We calculate the degrees of spin polarisation near the Fermi level of 13 crystals that contain selenium with PBE, using GPAW 26.7.0, and collect the results in the table below. A relaxation with rev-vdW-DF2 provides the crystal structures used here. Only the mean atomic mass derives from the formula itself, not from the calculations.

| crystal | structure | degree of spin polarisation (%) | mean atomic mass (u) |
|---|---|---|---|
| VWTe2Se2 | P-6m2 | 14 | 108 |
| FeSbSe4 | P-6m2 | 23 | 82 |
| FeNiSe2 | P-4m2 | 55 | 68 |
| VTeSe | P-6m2 | 27 | 86 |
| ZnFeSe2 | P-4m2 | 84 | 70 |
| MnFeSe2 | P-4m2 | 12 | 67 |
| NbFeSe2S2 | P2/m | 58 | 62 |
| ReSnSe4 | P-3m1 | 58 | 103 |
| NbFeTe2Se2 | P2/m | 35 | 94 |
| TaFeSe4 | P-6m2 | 13 | 92 |
| VWTe3Se | P3m1 | 44 | 116 |
| Cr2TeSe | P4mm | 43 | 78 |
| VMoSe4 | P-6m2 | 31 | 77 |

Of all crystals listed, ZnFeSe2 shows the highest degree of spin polarisation near the Fermi level, at 84 %, while MnFeSe2 shows the lowest, at 12 %. Knowing the degree of spin polarisation near the Fermi level of a crystal here says little about its mean atomic mass.